Using VASP 6.6.1, we computed the outward shift of the neighbours, gap between filled and empty levels and maximum shift of a host atom of 9 point defects in crystals that contain carbon at the r2SCAN level. The results are listed in the table.

```
crystal    crystal structure                                              defect  mean outward shift of neighbours (Å)  gap between filled and empty levels (eV)  max. shift of a host atom (Å)
Si5Ge2C                  I-4   Ge-on-Si antisite (next to 1 C), cell of 32 atoms                                  0.06                                       0.5                          0.062
HfSiC2                  P3m1           C vacancy (site 4 of 6), cell of 35 atoms                                 −0.07                                       0.0                          0.087
K2PtC2                 P-3m1                        Pt vacancy, cell of 29 atoms                                  0.00                                       1.2                          0.100
Si5C3                  P-43m         Si vacancy (next to 4 Si), cell of 31 atoms                                 −0.12                                       0.0                          0.115
CaCO3                   R-3c                        Ca vacancy, cell of 39 atoms                                  0.14                                       0.0                          0.163
SiC                 wurtzite                  C-on-Si antisite, cell of 36 atoms                                 −0.19                                       2.6                          0.193
Si2Ge2SnC               P3m1  Sn-on-Ge antisite (next to 4 Si), cell of 24 atoms                                  0.11                                       0.0                          0.199
TiSi4C5                   Cm    C-on-Si antisite (site 4 of 4), cell of 30 atoms                                 −0.22                                       1.6                          0.234
BaC2S2N2                C2/c                         C vacancy, cell of 27 atoms                                 −0.19                                       1.8                          1.061
```

The outward shift of the neighbours and the gap between filled and empty levels are inversely correlated: where the outward shift of the neighbours is larger, the gap between filled and empty levels is usually smaller. For the Ge-on-Si antisite in Si5Ge2C and the Si vacancy in Si5C3 the trend is reversed: the Ge-on-Si antisite in Si5Ge2C has the larger outward shift of the neighbours of the two (0.06 Å against −0.12 Å), while its gap between filled and empty levels is larger (0.5 eV against 0.0 eV).